**Computed effective electron mass and band gap of crystals of three elements**

The following data cover 13 crystals of three elements. For each, the table gives the effective electron mass and band gap, calculated with PBEsol+D3(BJ)-ATM in the unnamed code.

\begin{tabular}{lrrr}
\hline
crystal & structure & electron mass (mₑ) & band gap (eV) \\
\hline
CaMg2Bi2 & P-3m1 & 0.3 & 0.6 \\
CaMg2Sb2 & P-3m1 & 0.3 & 0.6 \\
Al3AsP2 & P3m1 & 0.3 & 1.2 \\
GeSiC2 & P-6m2 & 0.3 & 1.2 \\
Al2AsP & P3m1 & 0.4 & 1.5 \\
YAlO3 & cubic perovskite & 0.4 & 2.8 \\
SiCO4 & Cmmm & 0.5 & 2.3 \\
ZrGeO4 & I-4m2 & 0.6 & 3.2 \\
YAlO3 & I4/mcm & 0.6 & 3.6 \\
CuScO2 & R-3m & 0.6 & 2.2 \\
BaTiO3 & Amm2 & 0.6 & 2.0 \\
ZrTiO4 & I-4m2 & 0.7 & 2.3 \\
YAlO3 & Imma & 0.8 & 4.4 \\
\hline
\end{tabular}

As a rule, crystals with a larger effective electron mass also have a larger band gap, though the tendency is not strict. BaTiO3 and YAlO3 (cubic perovskite) show an exception. The effective electron mass is larger for BaTiO3 (0.6 mₑ, against 0.4 mₑ for YAlO3 (cubic perovskite)), yet the band gap of BaTiO3 is smaller: 2.0 eV against 2.8 eV. Comparing ZrTiO4 with ZrGeO4 gives one more exception: ZrTiO4 has a larger effective electron mass, 0.7 mₑ against 0.6 mₑ, yet a smaller band gap, 2.3 eV against 3.2 eV. A mean band gap of 3.6 eV is found for the 3 crystals that contain yttrium, against 1.7 eV for all other crystals in the table.